Below are the density of states near the Fermi level and degree of spin polarisation near the Fermi level of 6 crystals that contain germanium, as calculated using vdW-DF-cx in SIESTA. Structural relaxation was carried out separately, with PBEsol, prior to these calculations.

```
crystal   structure  DOS within 0.2 eV of the Fermi level (states/eV per atom)  degree of spin polarisation (%)
Mn2CoGe       F-43m                                                      0.832                               96
Co2MoGe     Heusler                                                      1.772                               35
HfMnGe        P-62m                                                      0.927                               23
CrFeGe     P6_3/mmc                                                      0.819                               22
ZnCo2Ge     Heusler                                                      0.664                               12
CoRuSiGe     Pmn2_1                                                      0.609                               10
```

The data suggest that the density of states near the Fermi level is generally higher for crystals with a higher degree of spin polarisation near the Fermi level. Compare Mn2CoGe with Co2MoGe: degree of spin polarisation near the Fermi level 96 % against 35 %, density of states near the Fermi level 0.832 states/eV per atom against 1.772 states/eV per atom. Here the higher degree of spin polarisation near the Fermi level comes with a lower density of states near the Fermi level, contrary to the tendency. The highest degree of spin polarisation near the Fermi level belongs to Mn2CoGe (96 %) and the lowest to CoRuSiGe (10 %).